For 11 crystals of space group Pm-3m, the shear modulus, volume per atom, longitudinal speed of sound and bulk modulus were calculated with PBEsol, using VASP 6.6.1, and the results are collected in the table.

| crystal | shear modulus (GPa) | volume per atom (Å³) | longitudinal speed of sound (km/s) | bulk modulus (GPa) |
|---|---|---|---|---|
| K4I3F | 7 | 39.3 | 2.8 | 13.3 |
| K4Cl3F | 11 | 28.3 | 4.1 | 20.2 |
| Sr3MgSe4 | 30 | 27.9 | 4.4 | 48.0 |
| Y4BiAs3 | 48 | 25.5 | 4.7 | 75.3 |
| Sc4BiSb3 | 36 | 24.9 | 4.3 | 69.8 |
| Ca3GeN | 41 | 21.6 | 6.0 | 60.2 |
| YAg3B | 34 | 17.3 | 4.4 | 113.8 |
| YIn3N4 | 105 | 13.1 | 6.3 | 170.4 |
| Zr3InN4 | 114 | 12.1 | 7.1 | 226.5 |
| Fe3SnC | 154 | 10.9 | 7.2 | 261.7 |
| GaCo3N | 108 | 10.1 | 6.7 | 241.7 |

- The largest volume per atom in this set belongs to K4I3F (39.3 Å³) and the smallest to GaCo3N (10.1 Å³).
- As a rule, where the bulk modulus is higher, the volume per atom is smaller.
- Compare Y4BiAs3 with Ca3GeN: although Y4BiAs3 has the higher bulk modulus, 75.3 GPa as opposed to 60.2 GPa, its volume per atom (25.5 Å³) is larger than that of Ca3GeN (21.6 Å³).
- Averaged over the 4 crystals that contain nitrogen, the volume per atom is 14.2 Å³, and over the remaining ones it is 24.9 Å³.